Results table: work function and density of states near the Fermi level of films with (100) faces that contain oxygen

The table below lists the work function and density of states near the Fermi level of 8 films with (100) faces that contain oxygen, calculated with PBE in GPAW.

```json
[
  {"crystal": "Sn3Se2O4(100)", "crystal structure": "–", "film": "7 Å, Se at the surface", "work function (eV)": 4.819, "DOS within 0.2 eV of the Fermi level (states/eV per atom)": 0.187},
  {"crystal": "W2SO3(100)", "crystal structure": "–", "film": "10 Å, S at the surface", "work function (eV)": 4.764, "DOS within 0.2 eV of the Fermi level (states/eV per atom)": 0.341},
  {"crystal": "Ti2TeO3(100)", "crystal structure": "–", "film": "9 Å, Te at the surface", "work function (eV)": 4.636, "DOS within 0.2 eV of the Fermi level (states/eV per atom)": 0.423},
  {"crystal": "NbWO4(100)", "crystal structure": "–", "film": "11 Å, O at the surface", "work function (eV)": 4.517, "DOS within 0.2 eV of the Fermi level (states/eV per atom)": 0.483},
  {"crystal": "Nb3W3S2O10(100)", "crystal structure": "–", "film": "11 Å, S at the surface", "work function (eV)": 4.924, "DOS within 0.2 eV of the Fermi level (states/eV per atom)": 0.538},
  {"crystal": "WO2(100)", "crystal structure": "rutile", "film": "5.0 Å", "work function (eV)": 6.213, "DOS within 0.2 eV of the Fermi level (states/eV per atom)": 0.546},
  {"crystal": "CrMoO4(100)", "crystal structure": "Cmmm", "film": "6.5 Å", "work function (eV)": 5.733, "DOS within 0.2 eV of the Fermi level (states/eV per atom)": 0.564},
  {"crystal": "IrO2(100)", "crystal structure": "–", "film": "11 Å, O at the surface", "work function (eV)": 6.139, "DOS within 0.2 eV of the Fermi level (states/eV per atom)": 0.839}
]
```

By and large, density of states near the Fermi level increases along with work function across these crystals. Against the tendency, Sn3Se2O4(100) shows a larger work function than NbWO4(100) (4.819 eV vs. 4.517 eV), while its density of states near the Fermi level is lower (0.187 states/eV per atom vs. 0.483 states/eV per atom). Of all entries, IrO2(100) has the highest density of states near the Fermi level at 0.839 states/eV per atom, while Sn3Se2O4(100) has the lowest at 0.187 states/eV per atom.